Here are 8 films that contain germanium with their work function and density of states near the Fermi level. The values come from rev-vdW-DF2 calculations run in VASP. For the geometries, I used structures that had already been relaxed with PBEsol, a different method.

| crystal | crystal structure | film | work function (eV) | DOS within 0.2 eV of the Fermi level (states/eV per atom) |
|---|---|---|---|---|
| Si2GeC(11-20) | P3m1 | 5.2 Å | 5.3 | 0.5 |
| TiGe2(100) | Fddd | 5.0 Å | 4.2 | 0.7 |
| ThCu2Ge2(100) | – | 8 Å, Cu at the surface | 4.3 | 0.5 |
| PdPtSiGe(100) | Pmn2_1 | 3.6 Å | 5.0 | 0.6 |
| Ni2SiGe(010) | Pmc2_1 | 11.3 Å | 4.6 | 0.5 |
| TaGe2(0001) | P6_222 | 9.0 Å | 4.6 | 0.8 |
| Ge2SnPb(100) | Pmn2_1 | 6.6 Å | 4.8 | 0.4 |
| Li2AgGe(110) | Heusler | 8.7 Å | 3.6 | 0.4 |

At the top end for work function is Si2GeC(11-20) with 5.3 eV. At the bottom is Li2AgGe(110) with 3.6 eV. As far as this table goes, the work function doesn't follow the density of states near the Fermi level in any consistent way. Taking the 3 crystals that contain silicon as one group, their mean work function is 5.0 eV, while the other crystals average 4.3 eV.